Calculated band gaps of crystals that contain mercury

Below are the band gaps of 7 crystals that contain mercury. The values are results of PBEsol+D3 calculations carried out with PySCF 2.15.1. Structural relaxation had been carried out beforehand with PBE. The mean atomic mass is not a result of the calculations. It follows directly from the chemical formula.

```
crystal                band gap (eV)  mean atomic mass (u)
Cd3HgSb4S8Cl4 (Pm)              1.35                    71
CdHgSb2S4Cl2 (Pmn2_1)           1.31                    76
CdHg3Sb4S8Cl4 (Pm)              1.06                    80
HgSbS2Cl (Pnma)                 0.91                    84
HgCdTe2 (P-4m2)                 0.00                   142
CdHg3Te4 (P-43m)                0.00                   153
HgTe (zinc blende)              0.00                   164
```

The band gap and the mean atomic mass tend to change in opposite directions: crystals with a larger band gap mostly have a lower mean atomic mass. Measured band gaps are usually larger than those calculated with PBEsol+D3. Whether all of these crystals can actually be made is not shown by such calculations. Several exist only on paper.